# Table of elastic constant C33 and elastic constant C13: crystals that contain antimony

For 16 crystals that contain antimony we have calculated the elastic constant C33 and elastic constant C13 with PBE+D3(BJ), and the runs were done in the unnamed code. The results are tabulated below. The mean atomic mass is not a calculated result. It follows directly from the formula. Not all of these crystals need exist outside calculations. Some are purely hypothetical, and these results say nothing about whether they can be made.

| crystal | C33 (GPa) | mean atomic mass (u) | C13 (GPa) |
|---|---|---|---|
| Sb2Te3 (R-3m) | 53.24 | 125.26 | 28.08 |
| BiSbTe2S (R3m) | 48.79 | 123.60 | 27.24 |
| BiSbTeSe2 (R3m) | 48.52 | 123.26 | 26.35 |
| AgSbI4 (P3m1) | 51.57 | 122.87 | 26.46 |
| Bi3SbSe6 (R-3m) | 44.66 | 122.25 | 25.30 |
| BiSbSe3 (R3m) | 47.59 | 113.53 | 25.58 |
| Sb2TeSe (P3m1) | 54.06 | 112.52 | 30.51 |
| Sb2Te2S (R3m) | 50.30 | 106.16 | 27.71 |
| BiSbSe2S (R3m) | 43.40 | 104.15 | 23.23 |
| Sb2Se3 (R-3m) | 47.05 | 96.09 | 24.63 |
| BiSbSeS2 (R3m) | 43.03 | 94.77 | 22.85 |
| Bi3SbS6 (R-3m) | 39.14 | 94.11 | 21.10 |
| ScSbTe2S (R3m) | 50.10 | 90.80 | 18.49 |
| AlSbTeSe2 (R3m) | 44.51 | 86.86 | 20.26 |
| BiSbS3 (R3m) | 39.82 | 85.38 | 20.86 |
| SnSb2O6 (R3) | 137.04 | 50.91 | 7.22 |

On the whole, crystals with a higher mean atomic mass also have a higher elastic constant C13. The tendency is not without exceptions. BiSbTeSe2 goes against this: its mean atomic mass is higher than that of Sb2TeSe (123.26 u against 112.52 u), yet its elastic constant C13 is lower (26.35 GPa against 30.51 GPa).